# Mean nearest-neighbour distance and formation energy across crystals of two elements

Calculated values of the mean nearest-neighbour distance and formation energy are reported here for 13 crystals of two elements. All calculations used PET-OMat-S as implemented in UPET.

| crystal | mean nearest-neighbour distance (Å) | formation energy (eV/atom) |
|---|---|---|
| Tl4Pt (Im-3m) | 2.920 | 0.10 |
| InAg2 (P6_3/mmc) | 2.840 | -0.01 |
| NbMo3 (P4/mmm) | 2.769 | -0.07 |
| VW (R-3m) | 2.656 | 0.29 |
| CdCl2 (Pbcn) | 2.639 | -1.24 |
| CoPt (CsCl type) | 2.602 | 0.07 |
| AlGa (Aem2) | 2.536 | 0.07 |
| Co3Ru (Cu3Au type) | 2.535 | 0.17 |
| RuSe2 (Pa-3) | 2.493 | -0.41 |
| TiCo (P4/nmm) | 2.485 | -0.17 |
| Al5Fe3 (P4/mmm) | 2.456 | -0.36 |
| CoSi (CsCl type) | 2.412 | -0.41 |
| SiC3 (P6_3mc) | 1.655 | 0.44 |

For these crystals, mean nearest-neighbour distance and formation energy vary largely independently of one another. In terms of formation energy, SiC3 (0.44 eV/atom) and CdCl2 (-1.24 eV/atom) mark the two ends of the range.